## Data on crystals of two elements: volume per atom and density

For 9 crystals of two elements, the volume per atom and density given here were obtained from CHGNet 0.3.0 calculations carried out with the chgnet package. Unlike the other columns, the mean atomic mass is derived from the formula rather than calculated.

```
crystal	structure	volume per atom (Å³)	mean atomic mass (u)	density (g/cm³)
PtIr	R-3m	15.101	193.65	21.294
Co2Ir	I4/mmm	12.001	103.36	14.302
Cu5W	P6_322	12.617	83.60	11.002
TiTa	Cmmm	17.637	114.41	10.771
TcN	NiAs type	9.812	55.50	9.469
ZrAl	CsCl type	19.545	59.10	5.021
SrO	rock salt	17.622	51.81	4.882
LaAl4	I4/mmm	21.241	49.37	3.859
MgTe	wurtzite	34.482	75.95	3.658
```

The volume per atom ranges from 9.812 Å³ for TcN up to 34.482 Å³ for MgTe. The volume per atom and the density tend to move in opposite directions: where the volume per atom is larger, the density is mostly lower. The tendency does not hold for every pair. PtIr has the larger volume per atom (15.101 Å³ against 9.812 Å³ for TcN), yet its density of 21.294 g/cm³ is higher than that of TcN, at 9.469 g/cm³. Density is the mean atomic mass over the volume per atom, so PtIr can be denser than TcN while having the larger volume per atom only if its atoms are heavier. They are, averaging 193.65 u against 55.50 u.